## Computed electron mean free path at 300 K and elastic constant C11 for crystals that contain zirconium

We calculated the electron mean free path at 300 K and elastic constant C11 of 8 crystals that contain zirconium with r2SCAN in the unnamed code, and the results are listed below.

```
crystal  structure  electron mean free path at 300 K (nm)  C11 (GPa)
ZrNbSi        P3m1                                   5.44      182.3
ZrH2        I4/mmm                                  14.61      231.3
ZrTaAl2     P4/mmm                                   8.72      258.5
ZrWN          P3m1                                   5.55      419.7
ZrTiC2      P4/mmm                                  12.55      467.9
ZrHfC2      P4/mmm                                  23.17      477.7
ZrHfN2      P4/mmm                                   4.55      479.7
ZrHfN2       P-6m2                                   7.78      522.9
```

The electron mean free path at 300 K does not follow the elastic constant C11 in any obvious way across this set of crystals. Taking the 3 crystals that contain hafnium on their own, their elastic constant C11 averages 493.4 GPa. For the remaining crystals the mean is 311.9 GPa. No crystal here goes above the elastic constant C11 of ZrHfN2 (P-6m2), which is 522.9 GPa, or below that of ZrNbSi, which is 182.3 GPa.